Here we look at 10 crystals of three elements. For each of them the table gives the entropy at 298 K and volume per atom, calculated with PET-OMAD-S in UPET.

```
crystal	entropy at 298 K (J/(K·mol of atoms))	volume per atom (Å³)
ScZr3N4 (Pm-3m)	17.3	11.597
Li2GaRh (F-43m)	25.9	12.904
Sr2CuO3 (Immm)	24.9	14.182
HfNiGe (half-Heusler)	31.6	16.198
Zn2SeO (P-4m2)	30.8	16.389
Sc4SeS3 (Pm-3m)	26.8	17.703
Sc4Se3S (Pm-3m)	30.6	19.034
ScPtSb (half-Heusler)	35.2	20.953
AlGa3Sb4 (P-4m2)	37.6	28.669
Sr4TeSe3 (Pm-3m)	42.9	31.426
```

Among the crystals in the table, Sr4TeSe3 has the highest entropy at 298 K (42.9 J/(K·mol of atoms)), and ScZr3N4 has the lowest entropy at 298 K (17.3 J/(K·mol of atoms)). Crystals with a larger volume per atom tend to have a higher entropy at 298 K as well. We should not read too much into this tendency. For Sc4SeS3 the volume per atom is 17.703 Å³ and for HfNiGe it is 16.198 Å³, so Sc4SeS3 has the larger volume per atom. Its entropy at 298 K, however, is lower, at 26.8 J/(K·mol of atoms) against 31.6 J/(K·mol of atoms).